Listed below are 7 crystals of space group P3m1 with their density, minimum direct gap and volume per atom. All values were calculated with rev-vdW-DF2 in Quantum ESPRESSO 7.5.

| crystal | density (g/cm³) | minimum direct gap (eV) | volume per atom (Å³) |
|---|---|---|---|
| GaH2N | 3.42 | 3.23 | 10.42 |
| CdPb2Cl6 | 4.75 | 2.67 | 28.75 |
| InH2N | 4.13 | 1.73 | 13.14 |
| AlSnPS | 3.54 | 0.73 | 24.44 |
| Ga3In5S8 | 4.37 | 0.65 | 24.68 |
| Ge2BiSbSe5 | 6.28 | 0.23 | 25.59 |
| Ga3In5Se8 | 5.25 | 0.15 | 27.95 |

Where the density is higher, the volume per atom is mostly larger too. An exception is seen with Ge2BiSbSe5 and CdPb2Cl6: Ge2BiSbSe5 has the higher density (6.28 g/cm³ against 4.75 g/cm³), yet its volume per atom (25.59 Å³) is smaller than that of CdPb2Cl6 (28.75 Å³). The density follows from the mean atomic mass in u divided by the volume per atom in Å³, times 1.6605 to convert to g/cm³. The density ranges from 3.42 g/cm³ for GaH2N to 6.28 g/cm³ for Ge2BiSbSe5.